The longitudinal speed of sound and mean nearest-neighbour distance of crystals that contain tantalum from calculation

For 12 crystals that contain tantalum I computed the longitudinal speed of sound and mean nearest-neighbour distance with PET-OMat-S. The calculations were carried out in UPET, and the table summarizes the results.

```
crystal      structure  longitudinal speed of sound (km/s)  mean nearest-neighbour distance (Å)
Ta3W            P4/mmm                                 3.9                                 2.84
Ta7W              P2/m                                 3.8                                 2.82
Ta2CoCuSn2        P3m1                                 4.1                                 2.62
TiTaAl8Co2        Imm2                                 6.1                                 2.59
Ta7Ni6            R-3m                                 4.7                                 2.57
TaNiGe          P6_3mc                                 5.0                                 2.49
TaWMo2P4          Amm2                                 6.4                                 2.47
Zr2TaNbC2N2         Pc                                 7.1                                 2.23
TiTa2Nb3C6          Pm                                 7.4                                 2.21
TiTaNb2C2         P3m1                                 5.9                                 2.18
Ti3Ta2VN6         Amm2                                 7.3                                 2.13
Ta2VN3             P-6                                 6.4                                 2.06
```

In this set, the mean nearest-neighbour distance is largest for Ta3W and smallest for Ta2VN3, at 2.84 Å and 2.06 Å respectively. On the whole, the mean nearest-neighbour distance falls as the longitudinal speed of sound rises: where the longitudinal speed of sound is higher, the mean nearest-neighbour distance is mostly smaller. I find a departure from this tendency in TiTa2Nb3C6 and Ta2VN3. The longitudinal speed of sound is 7.4 km/s for TiTa2Nb3C6 and 6.4 km/s for Ta2VN3, so it is higher for TiTa2Nb3C6, yet the mean nearest-neighbour distance of TiTa2Nb3C6, 2.21 Å, is larger than the 2.06 Å of Ta2VN3.

Whether all of these crystals can be prepared is not addressed by calculations of this type, and several of them have so far been proposed only on paper.